Listed here are the minimum direct gap, effective hole mass and volume per atom of 8 crystals that contain tin, each value calculated with r2SCAN in VASP 6.6.1.

\begin{tabular}{lrrrr}
\hline
crystal & structure & minimum direct gap (eV) & hole mass (mₑ) & volume per atom (Å³) \\
\hline
Si2Ge2Sn & Cm & 0.8 & 0.118 & 23.78 \\
Mg2GeSnP4 & I-4 & 1.9 & 0.337 & 23.45 \\
Si5SnC6 & P31m & 2.8 & 0.637 & 11.14 \\
K2SnBiAsS6 & P3 & 1.8 & 1.067 & 27.12 \\
ZrHf2SnO8 & I-42m & 4.5 & 1.567 & 11.21 \\
GeSn3O8 & Pmmm & 1.5 & 1.574 & 11.47 \\
Zn4SiSnO8 & F-43m & 2.1 & 2.385 & 10.68 \\
Ga8GeSnO16 & P-1 & 2.9 & 3.252 & 11.29 \\
\hline
\end{tabular}

The minimum direct gap of ZrHf2SnO8, 4.5 eV, is the largest in the table, and that of Si2Ge2Sn, 0.8 eV, is the smallest. In most pairs of crystals, the one with the larger minimum direct gap has the smaller volume per atom.

The tendency does not hold for ZrHf2SnO8 and Zn4SiSnO8. The minimum direct gap of ZrHf2SnO8 is larger (4.5 eV against 2.1 eV), but its volume per atom (11.21 Å³) is larger than that of Zn4SiSnO8 (10.68 Å³). Separating out the 4 crystals that contain germanium gives a mean minimum direct gap of 1.8 eV for them and 2.8 eV for the rest.